The table lists density and elastic constant C44 for 21 crystals of four elements. All values were calculated with MACE-MPA-0 in MACE 0.3.16.

```
crystal      structure  density (g/cm³)  C44 (GPa)
Al5AsP3N           R3m            2.758       35.7
Mg3AlGaO6          R3m            3.558       52.4
Mg4SiSnO8         P3m1            3.755       36.8
Ga2InAsP2         P3m1            4.553       30.2
GaIn4As2P3         R3m            4.785       22.4
NbSi3Ge2C2        P3m1            4.967       23.0
GaTlCu2S4        I-42m            5.245       32.5
Ga2In2Sb3As        R3m            5.358       18.1
AlGaCu2O4        P-3m1            5.500       35.2
AlInBiP           P3m1            5.597        6.7
CdCu2SiO4        P-3m1            5.682       26.3
GaInSbN           P3m1            5.924       20.1
La2MgGeO6       P4/mmm            6.551       82.1
ScIn2BiO6        P-3m1            6.651       59.9
TiAlCoAg          P4mm            6.861       68.3
Cd2SiSnO6        Fm-3m            7.012       11.5
Ta5NbV2S12        P321            7.043       70.9
ZrTi2Pb3O9        P4mm            7.155        8.7
SnPb4Te3S2        R-3m            7.362       31.8
Cr2FeSnC        P4/mmm            7.996       85.0
WMoSi2Ge2       P4/mmm            9.162      136.9
```

Knowing the elastic constant C44 of a crystal in this table says little about its density. Compare Al5AsP3N with AlGaCu2O4. Their elastic constant C44 values, 35.7 GPa and 35.2 GPa, are nearly the same. Their density values, 2.758 g/cm³ and 5.500 g/cm³, are clearly different. The 4 crystals that contain arsenic have a mean density of 4.364 g/cm³. The other crystals have a mean density of 6.237 g/cm³. The density ranges from 2.758 g/cm³ for Al5AsP3N to 9.162 g/cm³ for WMoSi2Ge2.